For 12 films that contain oxygen I calculated mean nearest-neighbour distance and surface energy with PET-MAD-S 1.6. The runs were done in UPET, and the results are in the table.

| crystal | crystal structure | film | mean nearest-neighbour distance (Å) | surface energy (J/m²) |
|---|---|---|---|---|
| SiGeO4(100) | Pmn2_1 | 4.2 Å | 1.679 | 2.40 |
| CuO(101) | P4_2/mmc | 5.0 Å | 1.828 | 0.67 |
| ZnWO4(001) | P2/c | 7.4 Å | 1.829 | 1.19 |
| CoPtO2(11-20) | R-3m | 7.1 Å | 1.888 | 2.09 |
| HfTiO4(001) | C2/m | 6.5 Å | 1.891 | 0.65 |
| Ta2O5(010) | Pmmn | 19.7 Å | 1.912 | 0.79 |
| MgZn3O4(11-20) | P3m1 | 8.2 Å | 1.916 | 1.26 |
| IrWO4(010) | Cmmm | 6.8 Å | 1.958 | 1.24 |
| SnO2(001) | rutile | 4.9 Å | 1.960 | 2.28 |
| LaGaO3(100) | Pnma | 11.0 Å | 2.035 | 1.35 |
| Bi2SeO2(100) | I4/mmm | 7.9 Å | 2.300 | 0.54 |
| Ca4P2O(100) | I4/mmm | 9.0 Å | 2.528 | 0.95 |

The largest mean nearest-neighbour distance in the table belongs to Ca4P2O(100) (2.528 Å), the smallest to SiGeO4(100) (1.679 Å). There is no discernible trend of surface energy with mean nearest-neighbour distance among these entries.